This table contains 10 point defects in crystals that contain silicon together with their density of states near the Fermi level, outward shift of the neighbours, maximum shift of a host atom and defect formation energy. None of the values were taken from elsewhere, since I calculated all of them with r2SCAN in the unnamed code.

```
crystal      crystal structure                                                                 defect  DOS within 0.4 eV of the Fermi level (states/eV per atom)  mean outward shift of neighbours (Å)  max. shift of a host atom (Å)  defect formation energy (eV)
Si6GeSnC6                  R3m                       C-on-Si antisite (site 2 of 6), cell of 42 atoms                                                       0.10                                -0.162                           0.68                         3.028
Ir4SiGe3                    R3                                    Ir-on-Ge antisite, cell of 32 atoms                                                       0.36                                -0.025                           0.60                         1.236
Si3GeSnC3                 P3m1                              C vacancy (site 1 of 3), cell of 31 atoms                                                       0.09                                -0.247                           1.17                         2.725
ThTc2Si2                I4/mmm  Tc vacancy, +1.6% biaxial strain in the (001) plane, cell of 24 atoms                                                       0.79                                -0.013                           0.04                         1.771
CaMn2Si4O12                 C2                              O vacancy (site 2 of 6), cell of 37 atoms                                                       0.02                                -0.217                           0.30                         6.090
HfTi7Si8                    Pm                             Ti vacancy (site 1 of 7), cell of 31 atoms                                                       0.44                                -0.058                           0.11                         3.513
ThSi2                 I4_1/amd                                           Si vacancy, cell of 29 atoms                                                       0.62                                -0.151                           0.17                        -0.773
Ni3PtSi4                    Pm                      Pt-on-Ni antisite (site 3 of 3), cell of 32 atoms                                                       0.28                                 0.067                           0.14                        -0.387
NbSi3C4                   P3m1                             Si vacancy (site 3 of 3), cell of 31 atoms                                                       0.26                                 0.307                           0.50                         6.064
WSiGe                       Cm              Ge vacancy (next to 2 Ge, 3 Si and 5 W), cell of 35 atoms                                                       0.29                                -0.054                           0.20                         1.622
```

Crystals with a larger maximum shift of a host atom mostly have a lower density of states near the Fermi level, though this is a tendency and not a strict rule. I noticed at least one case that does not fit. With 0.68 Å, the maximum shift of a host atom of the C-on-Si antisite in Si6GeSnC6 is larger than the 0.30 Å of the O vacancy in CaMn2Si4O12, but the density of states near the Fermi level of the C-on-Si antisite in Si6GeSnC6 is higher, at 0.10 states/eV per atom against 0.02 states/eV per atom. Of all the crystals in the table, the C vacancy in Si3GeSnC3 has the largest maximum shift of a host atom (1.17 Å) and the Tc vacancy in ThTc2Si2 the smallest (0.04 Å). For the 3 crystals that contain carbon, I got a mean maximum shift of a host atom of 0.78 Å, compared with 0.22 Å for all other crystals in the table. I treated the defects as neutral, and the defect energies are given for exchange of atoms with the pure elements.